Calculated change in volume per atom, distance to the site's neighbours and density of states near the Fermi level for point defects in crystals that contain carbon

Calculated quantities: change in volume per atom, distance to the site's neighbours and density of states near the Fermi level. Set: 9 point defects in crystals that contain carbon. Method: PBEsol. Program: VASP 6.6.1.

```
crystal	crystal structure	defect	change in volume (%)	mean distance to neighbours (Å)	DOS within 0.4 eV of the Fermi level (states/eV per atom)
Ti8CN3	Cmmm	O-doped, cell of 24 atoms	-0.137	2.071	0.523
V3WC4	Pm-3m	25% B	1.663	2.107	0.523
Ti3InC	Pm-3m	4.17% Ta	0.304	2.149	0.715
Nb2AsC	P6_3/mmc	25% N	-0.415	2.184	0.388
TaSiC2	P3m1	8.33% In	0.677	2.212	0.236
Zr2InC	P6_3/mmc	N-doped, cell of 32 atoms	-0.639	2.267	0.325
Ta2C	CdI2 type	P-doped, cell of 27 atoms	2.703	2.323	0.319
ZrTi2CN2	I4mm	P-doped, cell of 30 atoms	4.128	2.362	0.337
Ti2CN	R-3m	25% Pb	17.976	2.627	0.187
```

A larger distance to the site's neighbours is mostly accompanied by a lower density of states near the Fermi level. The tendency does not hold for P-doped ZrTi2CN2 compared with TaSiC2 with 8.33% In. Although the distance to the site's neighbours of P-doped ZrTi2CN2 is larger (2.362 Å against 2.212 Å), its density of states near the Fermi level, 0.337 states/eV per atom, is higher than the 0.236 states/eV per atom of TaSiC2 with 8.33% In. Density of states near the Fermi level ranges from 0.187 states/eV per atom for Ti2CN with 25% Pb to 0.715 states/eV per atom for Ti3InC with 4.17% Ta.